## Crystals that contain carbon and their calculated minimum direct gaps

For 11 crystals that contain carbon we calculated the minimum direct gaps with r2SCAN, using VASP, and the results are collected in the table below. The column of mean atomic masses is derived from the formulas, not from the calculations.

```
crystal,structure,mean atomic mass (u),minimum direct gap (eV)
MgSb2C2,P-3m1,58.37,2.1
Si3Ge3SnC,Cm,54.11,0.4
HfSi4C5,I-4,35.09,2.3
SiGe2C3,P3m1,34.90,2.5
SnCO4,R-3m,32.45,2.4
SnCO4,P321,32.45,1.5
Si7SnC8,P3m1,25.71,2.9
Si7GeC8,Cm,22.83,2.7
Mg2C,antifluorite,20.21,2.0
LiCSN,P6_3mc,16.25,4.9
CO2,P4_12_12,14.67,7.5
```

Of all the crystals listed, CO2 has the largest minimum direct gap (7.5 eV) and Si3Ge3SnC the smallest (0.4 eV). There is a general tendency for the mean atomic mass to be lower where the minimum direct gap is larger. SiGe2C3 and Mg2C go against this tendency: with a minimum direct gap of 2.5 eV, SiGe2C3 exceeds Mg2C (2.0 eV) in this respect, yet its mean atomic mass, 34.90 u, is higher than that of Mg2C, 20.21 u. HfSi4C5 likewise breaks the pattern when set beside SnCO4 (P321). With 2.3 eV, its minimum direct gap is larger than the 1.5 eV of SnCO4 (P321), but its mean atomic mass (35.09 u) is higher than that of SnCO4 (P321) (32.45 u). Averaged over the 4 crystals that contain tin, the minimum direct gap is 1.8 eV, whereas the remaining crystals average 3.4 eV.